Results for aluminium-doped crystals that contain tin: change in volume per atom and distance to the site's neighbours

Each of the 17 aluminium-doped crystals that contain tin in the table was calculated with r2SCAN in the unnamed plane-wave code, and the columns give the resulting change in volume per atom and distance to the site's neighbours.

| crystal | crystal structure | defect | change in volume (%) | mean distance to neighbours (Å) |
|---|---|---|---|---|
| Mo3Sn | Pm-3n | Al-doped, cell of 32 atoms | -1.021 | 2.78 |
| Cd2Sn2AsP3 | C2 | Al-doped, cell of 32 atoms | -0.673 | 2.42 |
| Ge7Sn | Amm2 | Al-doped, cell of 32 atoms | -1.343 | 2.45 |
| Pd9Sn2Bi | P4/mmm | Al-doped, cell of 24 atoms | -1.573 | 2.78 |
| Ge3SnC4 | Pm | Al-doped, cell of 32 atoms | 0.156 | 2.01 |
| Si2GeSn | R3m | Al-doped, cell of 28 atoms | 0.533 | 2.56 |
| GeSn4 | C2/m | Al-doped, cell of 30 atoms | -1.298 | 2.67 |
| NaSnP | P6_3mc | Al-doped, cell of 24 atoms | -1.665 | 2.39 |
| SnTe | rock salt | Al-doped, cell of 32 atoms | -2.006 | 3.10 |
| Si4GeSnC4 | Cm | Al-doped, cell of 30 atoms | 0.974 | 2.02 |
| Si3Ge4Sn | P-43m | Al-doped, cell of 32 atoms | -1.229 | 2.44 |
| Si3Ge5Sn2 | C2 | Al-doped, cell of 30 atoms | 0.801 | 2.47 |
| Rb2SnCl6 | Fm-3m | Al-doped, cell of 36 atoms | -1.760 | 2.32 |
| GeSn2C | P-4m2 | Al-doped, cell of 32 atoms | -1.787 | 2.28 |
| IrSnSe | P2_1/c | Al-doped, cell of 36 atoms | -0.803 | 2.63 |
| Ti2Sn | P6_3/mmc | Al-doped, cell of 36 atoms | -0.746 | 2.88 |
| SnP | rock salt | Al-doped, cell of 32 atoms | -1.494 | 2.64 |

- The largest change in volume per atom in the table belongs to Al-doped Si4GeSnC4 (0.974 %), the smallest to Al-doped SnTe (-2.006 %).
- The data give no sign of a clear connection between distance to the site's neighbours and change in volume per atom.
- A mean change in volume per atom of 0.270 % holds for the 4 crystals that contain silicon, and a mean of -1.232 % for all others.